### Volume per atom and band gap of crystals that contain arsenic

The following table holds calculated values. It gives the volume per atom and band gap for 11 crystals that contain arsenic. The calculations used MS2 in GPAW 26.7.0.

```
crystal       structure  volume per atom (Å³)  band gap (eV)
LaAlAsP            P3m1                 28.28            0.5
AlIn3SbAs3         P3m1                 28.25            0.0
MgGeSbAs     I2_12_12_1                 27.73            0.7
BaCd2As2          P-3m1                 27.15            0.5
Ga2SbAs            P3m1                 25.72            0.0
AlInAs2           P-4m2                 25.35            1.2
GaAlAs2              Cm                 22.96            1.5
GaAl3As4          P-43m                 22.96            1.5
AlBAs2            P-4m2                 18.04            1.1
B4Sb2AsP          I-42m                 15.02            1.0
BAs         zinc blende                 13.61            1.5
```

In most cases, the crystal with the larger band gap has the smaller volume per atom. GaAlAs2 and B4Sb2AsP form an exception. GaAlAs2 has the larger band gap of the two, with 1.5 eV against 1.0 eV. Its volume per atom, however, is larger, with 22.96 Å³ against 15.02 Å³.

LaAlAsP and Ga2SbAs form another exception. LaAlAsP has the larger band gap, at 0.5 eV against 0.0 eV. Yet its volume per atom is larger, at 28.28 Å³ against 25.72 Å³. The mean volume per atom is 15.56 Å³ for the 3 crystals that contain boron. It is 26.05 Å³ for all other crystals.

A calculated result does not prove that a crystal can be made. Some of these crystals exist only on paper.